Calculated maximum atomic spin moment and band gap of sheets that contain germanium

This table lists 6 sheets that contain germanium together with their maximum atomic spin moment and band gap, each computed with PBE as implemented in VASP 6.6.1.

| crystal | max. spin moment of an atom (μB) | band gap (eV) |
|---|---|---|
| Fe2GePbI2 | 2.80 | 0.000 |
| CrMoGe2S6 | 2.89 | 0.000 |
| Cr2SiGeSe6 | 2.99 | 0.924 |
| Cr4Si2GeSnSe12 | 3.00 | 0.850 |
| CrMoGe2Se6 | 3.05 | 0.163 |
| Cr2GePbI2 | 3.92 | 0.000 |

The largest maximum atomic spin moment in the table belongs to Cr2GePbI2 (3.92 μB), and the smallest to Fe2GePbI2 (2.80 μB). For the crystals listed, knowledge of the maximum atomic spin moment gives little indication of the band gap.